Consider the following 10 crystals of space group P6_3/mmc. Their density of states near the Fermi level and formation energy were calculated using the unnamed code at the HSE06 level, and the results are given in the table. The mean atomic mass listed here is fixed by the formula and is not part of the computed data.

\begin{tabular}{lrrr}
\hline
crystal & DOS within 0.2 eV of the Fermi level (states/eV per atom) & formation energy (eV/atom) & mean atomic mass (u) \\
\hline
Zr2GaC & 0.2 & -0.88 & 66.05 \\
Sc2GaC & 0.3 & -0.67 & 42.91 \\
ZrAlNi2 & 0.5 & -0.66 & 58.90 \\
SrZnSi & 0.1 & -0.45 & 60.36 \\
ZrInNi2 & 0.5 & -0.43 & 80.86 \\
BaZnSi & 0.1 & -0.42 & 76.93 \\
Fe3As & 0.3 & -0.12 & 60.61 \\
Cu3Au & 0.2 & -0.06 & 96.90 \\
Mo3Ge & 0.4 & 0.02 & 90.12 \\
Os3Ge & 0.8 & 0.55 & 160.83 \\
\hline
\end{tabular}

As a general tendency, where the mean atomic mass is higher, the formation energy is higher too. Compare Zr2GaC with ZrAlNi2. The mean atomic mass of Zr2GaC is higher (66.05 u against 58.90 u), while its formation energy is lower (−0.88 eV/atom against −0.66 eV/atom). Comparing ZrInNi2 with Fe3As gives another exception. Although ZrInNi2 has the higher mean atomic mass, at 80.86 u against 60.61 u, its formation energy of −0.43 eV/atom is lower than the −0.12 eV/atom found for Fe3As. At one end of the range of formation energies stands Os3Ge, with 0.55 eV/atom. At the other end is Zr2GaC, with −0.88 eV/atom. Averaged over the 3 crystals that contain zirconium, the formation energy comes to −0.66 eV/atom, compared with −0.16 eV/atom for the rest.